For 14 crystals of space group P-3m1, the maximum zone-centre phonon frequency without LO shift and Young's modulus were calculated with PBE in GPAW and are given below.

| crystal | max. phonon at Γ, no LO shift (cm⁻¹) | Young's modulus (GPa) |
|---|---|---|
| Rb3I2Br | 92.62 | 13.46 |
| KInBr2 | 121.53 | 16.04 |
| Ge3TeS2 | 235.38 | 106.60 |
| CaMg2Sb2 | 240.97 | 64.56 |
| CaV2As2 | 323.88 | 93.13 |
| SiSn | 370.13 | 54.87 |
| Ba2SrO3 | 393.44 | 103.55 |
| Si2Ge | 481.44 | 138.56 |
| Rb2SnF6 | 524.95 | 23.59 |
| Sc2InN3 | 604.64 | 289.77 |
| HfTa2C3 | 647.62 | 520.16 |
| Ta2VC3 | 664.10 | 505.76 |
| Hf2TiC3 | 677.91 | 431.72 |
| Mg2GeO4 | 775.91 | 147.83 |

- The highest maximum zone-centre phonon frequency without LO shift belongs to Mg2GeO4 and the lowest maximum zone-centre phonon frequency without LO shift to Rb3I2Br.
- Across the table, maximum zone-centre phonon frequency without LO shift and Young's modulus largely rise together.
- The trend does not hold for Rb2SnF6 compared with Ge3TeS2. With a maximum zone-centre phonon frequency without LO shift of 524.95 cm⁻¹ against 235.38 cm⁻¹, Rb2SnF6 still has the lower Young's modulus, 23.59 GPa against 106.60 GPa.
- Of the entries, 3 contain carbon. Their mean maximum zone-centre phonon frequency without LO shift is 663.21 cm⁻¹, compared with 378.63 cm⁻¹ for the remainder.